The table lists the distance to the site's neighbours and change in volume per atom of 7 point defects in crystals that contain niobium, calculated with SevenNet-l3i5 in SevenNet.

```
crystal   crystal structure                                             defect  mean distance to neighbours (Å)  change in volume (%)
Ta2NbGe6               C222                          W-doped, cell of 36 atoms                            2.785                  -0.6
Ta2Nb4C3              P-3m1                                             25% Mn                            2.024                  -2.7
Nb3Ga                 Pm-3n                         Zn-doped, cell of 32 atoms                            2.913                  -0.1
NbO2                 I4_1/a                         Sb-doped, cell of 24 atoms                            2.210                   2.7
Nb3Te                 Pm-3n                                             25% Se                            2.889                  -2.3
NbMoN2                 Pmm2                                              25% C                            2.217                   1.1
NbRu3                P4/mmm  8.33% Cu, −1.6% biaxial strain in the (001) plane                            2.722                  -1.1
```

Sb-doped NbO2 has the largest change in volume per atom in the table, 2.7 %, and Ta2Nb4C3 with 25% Mn has the smallest change in volume per atom, -2.7 %. Sorting the rows by change in volume per atom leaves the distance to the site's neighbours without any recognisable pattern.